## Volume per atom, band gap and density in a set of crystals that contain sulfur

The table gives calculated volume per atom, band gap and density for 19 crystals that contain sulfur. The calculations were done in VASP at the SCAN+rVV10 level.

\begin{tabular}{lrrrr}
\hline
crystal & structure & volume per atom (Å³) & band gap (eV) & density (g/cm³) \\
\hline
MgSn2S3 & Immm & 22.318 & 0.2 & 4.44 \\
AsS & rock salt & 18.609 & 0.0 & 4.77 \\
HgPb5Se2S4 & P-6m2 & 31.829 & 0.2 & 6.62 \\
CS2 & rutile & 25.888 & 3.1 & 1.63 \\
CdS & zinc blende & 25.018 & 1.5 & 4.79 \\
Ta2S5 & Cmmm & 24.104 & 0.0 & 5.14 \\
AsS & NiAs type & 18.345 & 0.0 & 4.84 \\
PtS2 & CdI2 type & 18.895 & 1.1 & 7.59 \\
Cd5HgSe2S4 & P3m1 & 26.171 & 0.6 & 5.55 \\
PdSnS & Pca2\_1 & 19.221 & 0.3 & 7.41 \\
Mg2TeS & Cm & 27.312 & 2.5 & 3.17 \\
HgS & wurtzite & 25.483 & 0.0 & 7.58 \\
ZrHfS4 & P2/m & 22.467 & 1.2 & 4.90 \\
AsS & C2/c & 25.014 & 1.9 & 3.55 \\
ZrS2 & CdI2 type & 22.943 & 1.2 & 3.75 \\
AgGaS2 & I-42d & 21.159 & 1.5 & 4.74 \\
Al2S3 & I4\_1md & 23.434 & 3.6 & 2.13 \\
MgS & wurtzite & 22.323 & 4.2 & 2.10 \\
SnS2 & CdI2 type & 23.059 & 1.7 & 4.39 \\
\hline
\end{tabular}

When we compare the band gap with the density, we see that a larger band gap usually comes with a lower density. One case that goes against this is PtS2 compared with AsS (rock salt). With a band gap of 1.1 eV against 0.0 eV, PtS2 has the larger band gap, but its density of 7.59 g/cm³ is higher than the 4.77 g/cm³ of AsS (rock salt). Likewise, for ZrHfS4 and MgSn2S3 the band gap is larger for ZrHfS4 (1.2 eV against 0.2 eV), but the density does not go along with it: 4.90 g/cm³ for ZrHfS4 is higher than 4.44 g/cm³ for MgSn2S3. For the 3 crystals in the table that contain mercury, the mean band gap comes to 0.3 eV. For all the others it is 1.5 eV.